**Table of volume per atom and density of states near the Fermi level for crystals that contain silicon**

I ran PBE calculations in GPAW for 8 crystals that contain silicon, and the table gives the volume per atom and density of states near the Fermi level that came out of them. Unlike the other columns, the mean atomic mass follows from the formula alone.

| crystal | volume per atom (Å³) | mean atomic mass (u) | DOS within 0.2 eV of the Fermi level (states/eV per atom) |
|---|---|---|---|
| NaSi (rock salt) | 25.35 | 26 | 0.767 |
| SiGe2C (Pmm2) | 16.40 | 46 | 0.229 |
| TiPtSiGe (Pmc2_1) | 16.30 | 86 | 0.621 |
| ZrTi3Si4 (Pm) | 15.69 | 43 | 0.319 |
| ZnIr2Si2 (P-3m1) | 15.19 | 101 | 0.316 |
| Zr2Ni2PtRuSi4 (C222) | 14.89 | 71 | 0.498 |
| ZnCo3Si5 (P3m1) | 13.31 | 43 | 0.491 |
| HfNbCo4Si4 (Cmmm) | 13.18 | 62 | 0.495 |

In this table I see no clear relation between the mean atomic mass and the density of states near the Fermi level. The density of states near the Fermi level ranges from 0.229 states/eV per atom for SiGe2C to 0.767 states/eV per atom for NaSi. As a rule, PBE overestimates volumes slightly and therefore underestimates densities slightly.